The electron affinity and minimum direct gap given here for 13 films that contain oxygen come from BLYP calculations in SIESTA. The structures used here are those relaxed with PBE.

| crystal | crystal structure | film | electron affinity (eV) | minimum direct gap (eV) |
|---|---|---|---|---|
| YTaO4(010) | C2/c | 11.1 Å | 3.06 | 3.71 |
| LaAsO3(001) | P2_1/m | 18.2 Å | 1.93 | 2.84 |
| SiO2(110) | C222_1 | 13.2 Å | 4.76 | 1.50 |
| Li2ZrO3(010) | C2/c | 4.5 Å | 2.58 | 1.71 |
| TiGeO4(010) | Cmmm | 9.8 Å | 6.45 | 0.65 |
| MgAlGaO4(11-20) | R3m | 7.9 Å | 3.12 | 2.39 |
| Al2O3(001) | C2/m | 16.5 Å | 3.51 | 2.86 |
| TiSiO4(100) | Cmmm | 15.7 Å | 6.33 | 0.89 |
| AlGaO3(100) | – | 12 Å, Al at the surface | 3.65 | 3.00 |
| MgV2O6(010) | C2/m | 3.5 Å | 4.68 | 2.41 |
| YAlO3(11-20) | R-3c | 10.6 Å | 2.02 | 4.15 |
| Li2NbBiO6(11-20) | R-3 | 7.9 Å | 5.93 | 0.92 |
| Lu2Si2O7(110) | C2/m | 16.0 Å | 2.10 | 4.13 |

The electron affinity ranges from 1.93 eV for LaAsO3(001) to 6.45 eV for TiGeO4(010). Where the minimum direct gap is larger, the electron affinity is mostly smaller. Against this, AlGaO3(100) has a larger minimum direct gap than Li2ZrO3(010) (3.00 eV against 1.71 eV) but a larger electron affinity (3.65 eV against 2.58 eV). YTaO4(010) is also an exception: its minimum direct gap is larger than that of LaAsO3(001) (3.71 eV against 2.84 eV), yet its electron affinity, 3.06 eV, is larger than the 1.93 eV of LaAsO3(001).